On the band gap and ionisation energy of films that contain selenium

Using VASP with LAK, the band gap and ionisation energy were computed for 6 films that contain selenium. The table below summarises the results. Before these calculations, the structures had been relaxed using HSE06.

```
crystal           crystal structure    film  band gap (eV)  ionisation energy (eV)
MgSn2Pb2Se5(010)               Imm2  12.0 Å           1.16                    4.32
SnPb4TeSe4(010)                 R3m   8.7 Å           1.19                    4.56
Pb7Se2S5(110)                  C2/m   8.2 Å           1.56                    4.93
Ag2SiSe3(100)                Cmc2_1  12.0 Å           1.82                    5.63
ZnAlAsSe(11-20)                 R3m   8.0 Å           2.46                    5.92
AlCdAsSe(11-20)                 R3m   4.1 Å           2.61                    5.96
```

The band gap ranged from 1.16 eV for MgSn2Pb2Se5(010) to 2.61 eV for AlCdAsSe(11-20). The ranking by ionisation energy and the ranking by band gap were identical for all crystals in the table. Splitting the table gave a mean band gap of 1.30 eV for the 3 crystals that contain lead and of 2.30 eV for the others.